Using PBEsol in the unnamed plane-wave code, I worked out the density, density of states near the Fermi level and mean nearest-neighbour distance for 16 crystals that contain hafnium, and these calculated values make up the table below. The mean atomic mass was not calculated but simply worked out from each formula.

```
crystal	density (g/cm³)	DOS within 0.2 eV of the Fermi level (states/eV per atom)	mean atomic mass (u)	mean nearest-neighbour distance (Å)
Hf2Au (I4/mmm)	15.5	0.36	185	2.9415
Hf2TaWN2 (P4mm)	14.8	0.83	125	2.2288
Hf3Ag (Cu3Au type)	13.4	1.41	161	3.0440
Hf4C3O (R-3m)	13.1	0.28	96	2.2542
Hf4NbN5 (R-3m)	13.0	0.32	88	2.2302
HfWGeC (R3m)	12.9	0.38	112	2.2938
ZrHf5 (P-6m2)	12.5	0.82	164	3.0957
Hf2InC (P6_3/mmc)	11.7	0.24	121	2.4675
HfNb (Cm)	11.6	1.45	136	2.8261
Hf2NbAlN4 (I-4m2)	10.4	0.22	67	2.1043
HfTiB2 (Pmn2_1)	8.9	0.51	62	2.1213
Hf2GeSnC2 (Imm2)	8.4	0.26	95	2.2449
HfSi2 (I4/mmm)	8.3	0.66	78	2.6605
HfVSi2 (P2_1/m)	8.0	0.60	71	2.4841
HfTiSi2 (Pmn2_1)	7.5	0.27	71	2.5131
HfIn2CdO6 (P-6m2)	7.5	0.11	62	2.0720
```

- There is a general tendency for the mean nearest-neighbour distance to be larger where the mean atomic mass is higher.
- Hf2TaWN2 goes against this. Its mean atomic mass is higher than that of HfTiSi2 (125 u against 71 u), yet its mean nearest-neighbour distance is smaller (2.2288 Å against 2.5131 Å).
- ZrHf5 comes out with the largest mean nearest-neighbour distance in the table, 3.0957 Å, whilst HfIn2CdO6 has the smallest mean nearest-neighbour distance, 2.0720 Å.